**Crystals of space group P4/mmm that contain phosphorus: Poisson's ratio, bulk modulus, density of states near the Fermi level and elastic constant C44**

Calculations with PBEsol, carried out in the unnamed plane-wave code, yielded the Poisson's ratio, bulk modulus, density of states near the Fermi level and elastic constant C44 of the 9 crystals of space group P4/mmm that contain phosphorus shown in the table.

\begin{tabular}{lrrrr}
\hline
crystal & Poisson's ratio & bulk modulus (GPa) & DOS within 0.2 eV of the Fermi level (states/eV per atom) & C44 (GPa) \\
\hline
TiNbPC & 0.24 & 213.0 & 0.49 & 89.7 \\
HfTiPC & 0.23 & 180.2 & 0.38 & 89.1 \\
TaNbP2 & 0.31 & 192.1 & 0.68 & 44.1 \\
GaPd5P & 0.33 & 193.6 & 0.12 & 72.3 \\
GaRh5P & 0.33 & 245.5 & 0.76 & 99.5 \\
MgZr2P3Cl & 0.27 & 95.4 & 0.32 & 29.9 \\
GaNi5P & 0.30 & 211.7 & 0.19 & 111.2 \\
BaSrPCl & 0.26 & 40.1 & 0.13 & 14.4 \\
Cs2AuPBr6 & 0.30 & 29.4 & 0.14 & 9.0 \\
\hline
\end{tabular}

With 245.5 GPa, the bulk modulus of GaRh5P is the highest in the table. That of Cs2AuPBr6, 29.4 GPa, is the lowest. A higher elastic constant C44 is in general accompanied by a higher bulk modulus. An exception is formed by HfTiPC and TaNbP2: HfTiPC has the higher elastic constant C44 (89.1 GPa against 44.1 GPa), yet its bulk modulus is lower (180.2 GPa against 192.1 GPa). Crystals that contain gallium, 3 in number, average 216.9 GPa in bulk modulus, while the remaining crystals average 125.0 GPa.